Calculated density and mean nearest-neighbour distance of crystals that contain titanium

For 10 crystals that contain titanium, the density and mean nearest-neighbour distance were calculated with PBEsol, using CP2K 2026.2. The results are given in the following table. The mean atomic mass required no calculation of the crystal and was obtained from the formula alone.

| crystal | mean atomic mass (u) | density (g/cm³) | mean nearest-neighbour distance (Å) |
|---|---|---|---|
| Ti8Si5Ge3 (Pm) | 46 | 5.0 | 2.5754 |
| TiRuBi2O6 (R-3) | 66 | 9.1 | 2.0723 |
| BaTi2SnO6 (P4/mmm) | 45 | 6.0 | 2.1435 |
| TiCo2MoSi2 (Pmn2_1) | 53 | 7.1 | 2.3506 |
| ZrTi3 (Cu3Au type) | 59 | 5.4 | 2.9483 |
| Sr2Ti2As2OF2 (I4/mmm) | 53 | 5.0 | 2.3686 |
| TiTaN2 (R-3m) | 64 | 10.8 | 2.1394 |
| LaTiSi2 (Pmn2_1) | 61 | 5.1 | 2.6299 |
| TiTaNb2Al8 (Cm) | 53 | 5.5 | 2.7119 |
| Ba2HfTiO6 (P4mm) | 60 | 7.2 | 2.1443 |

A tendency was apparent for the mean nearest-neighbour distance to be smaller in crystals whose density was higher. An exception to this tendency was TiTaNb2Al8: its density was higher than that of Sr2Ti2As2OF2 (5.5 g/cm³ against 5.0 g/cm³), yet its mean nearest-neighbour distance was larger (2.7119 Å against 2.3686 Å). The mean nearest-neighbour distance was largest for ZrTi3, at 2.9483 Å, and smallest for TiRuBi2O6, at 2.0723 Å.